We compute the lattice parameter a and density of 16 crystals of space group R3 with vdW-DF-cx, using SIESTA 5.4.2, and collect the results in the table below. We derive the mean atomic mass from each formula, independently of the calculations.

| crystal | mean atomic mass (u) | a (Å) | density (g/cm³) |
|---|---|---|---|
| InCuSn2O6 | 51.2 | 5.4974 | 6.7 |
| Al2GaInO6 | 33.5 | 5.0874 | 5.5 |
| Mg2SiGeSe6 | 62.3 | 6.5718 | 4.6 |
| Al3GaO6 | 24.7 | 4.8719 | 4.5 |
| Ag3SBr | 87.1 | 6.7738 | 6.6 |
| ScAlGaInO6 | 35.2 | 5.1751 | 5.4 |
| Li2HfWO6 | 47.2 | 5.1990 | 7.3 |
| Li2ZrWO6 | 38.5 | 5.2102 | 5.9 |
| NaLiTaNbO6 | 40.0 | 5.3671 | 5.8 |
| KLiNb2O6 | 32.8 | 5.5315 | 4.4 |
| AlGaIn2O6 | 42.2 | 5.2639 | 6.5 |
| In6AsP5 | 76.6 | 7.2985 | 4.8 |
| Ru4Ge3Sn | 92.6 | 6.9311 | 10.1 |
| TiGa3O6 | 35.3 | 5.1112 | 5.7 |
| ScAl2InO6 | 31.0 | 5.0983 | 4.9 |
| Li2TiWO6 | 34.2 | 5.0968 | 5.6 |

The mean atomic mass and the lattice parameter a follow a common trend: where the mean atomic mass is higher, the lattice parameter a is usually larger too. One exception is Li2HfWO6: its mean atomic mass is higher than that of KLiNb2O6 (47.2 u against 32.8 u), yet its lattice parameter a is smaller (5.1990 Å against 5.5315 Å). Along the series Li2TiWO6 5.0968 Å, Li2ZrWO6 5.2102 Å, Li2HfWO6 5.1990 Å, only one element changes, moving down a group, but the lattice parameter a neither rises nor falls throughout.